Calculated mean nearest-neighbour distance and density of states near the Fermi level of crystals of four elements

Values of mean nearest-neighbour distance and density of states near the Fermi level were computed with PBE in GPAW 26.7.0 for 11 crystals of four elements. They are listed below. The column of mean atomic mass is derived from the formula of each crystal rather than calculated.

| crystal | mean nearest-neighbour distance (Å) | mean atomic mass (u) | DOS within 0.2 eV of the Fermi level (states/eV per atom) |
|---|---|---|---|
| InBAsN (R3m) | 1.847 | 53.64 | 0.041 |
| Ca2TaBiO6 (P4/mmm) | 2.232 | 56.61 | 0.104 |
| BaCaCu2Se4 (P4/mmm) | 2.663 | 77.55 | 0.310 |
| VBiN2F2 (Cmmm) | 2.002 | 54.32 | 0.339 |
| SrPd2AsP (P4mm) | 2.653 | 81.27 | 0.348 |
| CsKCr4As4 (C2/m) | 2.621 | 67.97 | 0.350 |
| ZrTi2MoC4 (P2/m) | 2.187 | 41.37 | 0.388 |
| Ti2PtWSi4 (Pm) | 2.489 | 73.37 | 0.432 |
| Ti2TaNbN4 (P2/m) | 2.148 | 53.20 | 0.443 |
| ZnGeSn2P4 (I-4) | 2.459 | 62.42 | 0.464 |
| TiAlCoIr (Pmmm) | 2.608 | 81.50 | 0.529 |

No clear relation between the mean atomic mass and the density of states near the Fermi level can be seen in this table. Averaged over the 4 crystals that contain titanium, the density of states near the Fermi level is 0.448 states/eV per atom, compared with 0.279 states/eV per atom for the remaining crystals. These results do not indicate whether every listed crystal can be made. Some of the crystals exist only on paper.